### Crystals with the wurtzite structure: lattice parameter a, maximum zone-centre phonon frequency without LO shift and minimum optical phonon frequency

We calculated the lattice parameter a, maximum zone-centre phonon frequency without LO shift and minimum optical phonon frequency for 13 crystals with the wurtzite structure with CHGNet 0.3.0 in the chgnet package, and the results are listed below. One column is different from the rest: the mean atomic mass follows from the formula and is not a calculated result.

| crystal | a (Å) | max. phonon at Γ, no LO shift (cm⁻¹) | mean atomic mass (u) | min. optical phonon at Γ (cm⁻¹) |
|---|---|---|---|---|
| CdTe | 4.69 | 104.73 | 120.00 | 16 |
| CdS | 4.18 | 239.58 | 72.23 | 31 |
| HgS | 4.21 | 299.38 | 116.33 | 41 |
| LiBr | 4.24 | 272.78 | 43.42 | 30 |
| HgSe | 4.37 | 146.86 | 139.78 | 21 |
| LiCl | 3.96 | 290.19 | 21.20 | 58 |
| LiI | 4.56 | 253.50 | 66.92 | 21 |
| GaP | 3.89 | 229.31 | 50.35 | 57 |
| CuH | 2.82 | 1147.03 | 32.28 | 63 |
| SiC | 3.09 | 665.04 | 20.05 | 158 |
| LiF | 3.15 | 449.07 | 12.97 | 118 |
| ZnS | 3.85 | 249.77 | 48.72 | 82 |
| SiSn | 4.27 | 299.46 | 73.40 | -30 |

The minimum optical phonon frequency and the lattice parameter a tend to move in opposite directions: where the minimum optical phonon frequency is higher, the lattice parameter a is mostly smaller. The trend is not followed by LiI and SiSn. The minimum optical phonon frequency of LiI is higher (21 cm⁻¹, against -30 cm⁻¹ for SiSn), while the lattice parameter a of LiI, at 4.56 Å, is larger than the 4.27 Å of SiSn. Of all the crystals in the table, CdTe has the largest lattice parameter a, 4.69 Å, and CuH has the smallest, 2.82 Å.

A quick word on reading this table: a negative phonon frequency here stands for an imaginary frequency. It tells us that the structure is not stable in this form.